**Density and mean nearest-neighbour distance for a set of crystals of two elements**

The table lists 13 crystals of two elements together with their density and mean nearest-neighbour distance, calculated with SevenNet-0 in SevenNet. Unlike the other columns, the mean atomic mass is obtained from the formula and not from calculation.

```
crystal  structure  density (g/cm³)  mean atomic mass (u)  mean nearest-neighbour distance (Å)
Fe3Si        Fm-3m             7.38                  48.9                               2.4269
Ir3Ru         Imm2            19.56                 169.4                               2.6947
AlAu2       I4/mcm            12.50                 140.3                               2.7014
Ga3Pt2       P-3m1            11.70                 119.9                               2.5602
Si3Ge5          Cm             4.15                  55.9                               2.4187
AlFe3        Fm-3m             6.82                  48.6                               2.4863
GaSb     rock salt             6.54                  95.7                               2.8974
CoPd          Pmma            10.20                  82.7                               2.5710
TiAu2       I4/mmm            14.11                 147.3                               2.8072
YRu2      P6_3/mmc             8.94                  97.0                               2.7790
RuSi          R-3m             7.84                  64.6                               2.5247
NbIr          Pmma            14.57                 142.6                               2.7749
IrW           Pmma            20.52                 188.0                               2.7451
```

The mean nearest-neighbour distance ranges from 2.4187 Å for Si3Ge5 to 2.8974 Å for GaSb. Crystals with a higher mean atomic mass tend to have a larger mean nearest-neighbour distance as well. Of Ir3Ru and GaSb, it is Ir3Ru that has the higher mean atomic mass (169.4 u, against 95.7 u for GaSb). Its mean nearest-neighbour distance, however, is smaller: 2.6947 Å against 2.8974 Å.